# Results of a calculation of distance to the site's neighbours and change in volume per atom for point defects in crystals that contain iron

In a series of SevenNet calculations with SevenNet-l3i5, the distance to the site's neighbours and change in volume per atom were determined for 6 point defects in crystals that contain iron, and the table summarizes the outcome.

| crystal | crystal structure | defect | mean distance to neighbours (Å) | change in volume (%) |
|---|---|---|---|---|
| La3FeO6 | R3 | Bi-doped, cell of 40 atoms | 2.4120 | −0.3 |
| Fe3Co2Ni | P4/mmm | 16.7% Pt | 2.7239 | 1.9 |
| CaFe2Si4O12 | C2 | F-doped, cell of 38 atoms | 1.6693 | 1.4 |
| HfFe2 | cubic Laves | Mo-doped, cell of 24 atoms | 2.5117 | 1.4 |
| Ba2TaFeO6 | P4/mmm | 16.7% N | 1.9076 | −1.8 |
| Mn3Fe3Si2 | R3m | Sb-doped, cell of 32 atoms | 2.5283 | 1.9 |

Within the table, Fe3Co2Ni with 16.7% Pt has the largest distance to the site's neighbours, at 2.7239 Å, while F-doped CaFe2Si4O12 has the smallest, at 1.6693 Å. The change in volume per atom and the distance to the site's neighbours broadly rise together: crystals whose change in volume per atom is larger usually also have a larger distance to the site's neighbours. An exception to the trend appears when F-doped CaFe2Si4O12 is compared with Bi-doped La3FeO6. The change in volume per atom of F-doped CaFe2Si4O12, 1.4 %, is larger than that of Bi-doped La3FeO6, −0.3 %, and still its distance to the site's neighbours is smaller, 1.6693 Å against 2.4120 Å. Averaged over the 3 crystals that contain oxygen, the distance to the site's neighbours comes to 1.9963 Å, compared with 2.5880 Å for the others.